**Crystals of space group Imm2: calculated Young's modulus and density**

Below are 15 crystals of space group Imm2. Their Young's modulus and density come from r2SCAN calculations carried out in the unnamed plane-wave code.

```
crystal         Young's modulus (GPa)  density (g/cm³)
Mg3SeS2                          53.7             2.51
Al2InAs3                         98.5             4.44
Zn3SeS2                          87.9             4.56
SiGe3Sn2                        106.0             5.14
AlIn2Sb3                         65.1             5.20
In5AsP3N                         89.8             5.26
Sr2Ca2Bi2O                       65.7             5.56
Ge3Sn2C                         111.0             5.83
LaYAl2O6                        306.6             5.94
In2AuSb3                         21.9             6.63
ZnHg2TeS2                        50.2             6.85
ZnHg2Te3                         44.1             7.13
TaNbP2                          285.2             8.79
NaLi2Lu3Rh3Sb3                  136.5             9.54
ZrAu7Pt                          52.5            17.34
```

Sorting the crystals by density gives no clear pattern in their Young's modulus. The highest Young's modulus belongs to LaYAl2O6, at 306.6 GPa. The lowest belongs to In2AuSb3, at 21.9 GPa.